For 10 point defects in crystals that contain chlorine, the maximum gap near the Fermi level, change in volume per atom and distance to the site's neighbours were calculated with PBEsol using GPAW 26.7.0, and the values are given below.

<table>
<tr><th>crystal</th><th>crystal structure</th><th>defect</th><th>max. gap near the Fermi level (eV)</th><th>change in volume (%)</th><th>mean distance to neighbours (Å)</th></tr>
<tr><td>Cu4I3Cl</td><td>P-42m</td><td>16.7% S, −1% biaxial strain in the (001) plane</td><td>0.9</td><td>-4.000</td><td>2.19</td></tr>
<tr><td>RbCl</td><td>Cmmm</td><td>25% Ba, −1.2% biaxial strain in the (110) plane</td><td>4.6</td><td>-0.876</td><td>3.34</td></tr>
<tr><td>LiCl</td><td>R-3m</td><td>3.7% S, +1% biaxial strain in the (111) plane</td><td>5.0</td><td>-0.500</td><td>2.56</td></tr>
<tr><td>Rb2PbCl6</td><td>Fm-3m</td><td>Zr-doped, cell of 36 atoms</td><td>1.5</td><td>-0.955</td><td>2.46</td></tr>
<tr><td>BaCl2</td><td>Pnma</td><td>12.5% La</td><td>4.2</td><td>-1.931</td><td>3.09</td></tr>
<tr><td>CsRbCl2</td><td>P4/mmm</td><td>I-doped, cell of 32 atoms</td><td>4.2</td><td>2.670</td><td>3.55</td></tr>
<tr><td>Cs2NaScCl6</td><td>Fm-3m</td><td>La-doped, cell of 40 atoms</td><td>4.0</td><td>4.324</td><td>2.71</td></tr>
<tr><td>KCl</td><td>rock salt</td><td>6.25% O</td><td>3.9</td><td>-1.855</td><td>2.95</td></tr>
<tr><td>Cs2ReCl6</td><td>Fm-3m</td><td>W-doped, cell of 36 atoms</td><td>0.7</td><td>0.026</td><td>2.38</td></tr>
<tr><td>CuCl</td><td>zinc blende</td><td>Se-doped, cell of 32 atoms</td><td>0.6</td><td>0.890</td><td>2.28</td></tr>
</table>

The change in volume per atom does not follow the distance to the site's neighbours in any clear way here.